# Table of crystals of space group P1 that contain oxygen with their volume per atom and effective electron mass

Each row of the table belongs to one of 17 crystals of space group P1 that contain oxygen and shows its volume per atom and effective electron mass, as Quantum ESPRESSO calculates them with PBEsol.

```
crystal        volume per atom (Å³)  electron mass (mₑ)
HfSiCO6                        11.8                 1.9
BPSO3                          12.8                 1.2
ZrHfW2N4O4                     10.8                 0.9
SiGeC2O8                       12.3                 0.9
BPO4                           10.1                 0.8
K8TiPbO8                       19.5                 0.8
GeCO4                          12.4                 0.7
Ge3Se5O                        24.3                 0.6
SiCO4                          11.9                 0.6
ZrHf2Si3O12                    16.7                 0.6
SiGe2SnO8                      17.1                 0.6
HfSiGeO6                       15.9                 0.6
Li3AlGa2SO5                     9.8                 0.4
ScAl4GaIn2O12                  11.2                 0.3
AlGa6InO12                     10.8                 0.2
Mg3ZnCd2O6                     13.2                 0.2
MgZnCdO3                       13.2                 0.2
```

The smallest volume per atom belongs to Li3AlGa2SO5 (9.8 Å³), the largest volume per atom to Ge3Se5O (24.3 Å³). Knowing the volume per atom of a crystal in this table tells us little about its effective electron mass. With 11.8 Å³ and 11.9 Å³, HfSiCO6 and SiCO4 almost match in volume per atom, yet they reach an effective electron mass of 1.9 mₑ and 0.6 mₑ. These calculations leave open whether every crystal here can be made. Some of them exist only on paper.